**Crystals of four elements: calculated transverse speed of sound and longitudinal speed of sound**

For 12 crystals of four elements, the table lists the transverse speed of sound and longitudinal speed of sound as computed with r2SCAN. I ran all calculations in VASP 6.6.1.

```
crystal      structure  transverse speed of sound (km/s)  longitudinal speed of sound (km/s)
Sc2AlGaN4         P2/m                              5.30                                9.18
ZrTiAl4O10        Amm2                              4.76                                8.81
Ba2MnTeO6        Fm-3m                              3.23                                5.81
AlInAsP           Pmm2                              3.02                                5.41
SrNb2PbO6        Fm-3m                              2.94                                6.18
AlGa2In3Sb6       P31m                              2.22                                3.92
Ba2AlOsSe6       Fm-3m                              1.93                                3.94
K4NiPdAs4         C2/m                              1.87                                3.31
Mg2CdTe2Se        P3m1                              1.85                                3.77
Cd5HgSeS5         P31m                              1.73                                3.90
GaAgHg2S4        I-42m                              1.67                                3.73
CdHgSeS           Pmm2                              1.52                                3.42
```

In general, the longitudinal speed of sound is higher where the transverse speed of sound is higher, although the trend is not strict. An exception: K4NiPdAs4 has a higher transverse speed of sound than Cd5HgSeS5 (1.87 km/s against 1.73 km/s), yet its longitudinal speed of sound of 3.31 km/s is lower than the 3.90 km/s of Cd5HgSeS5.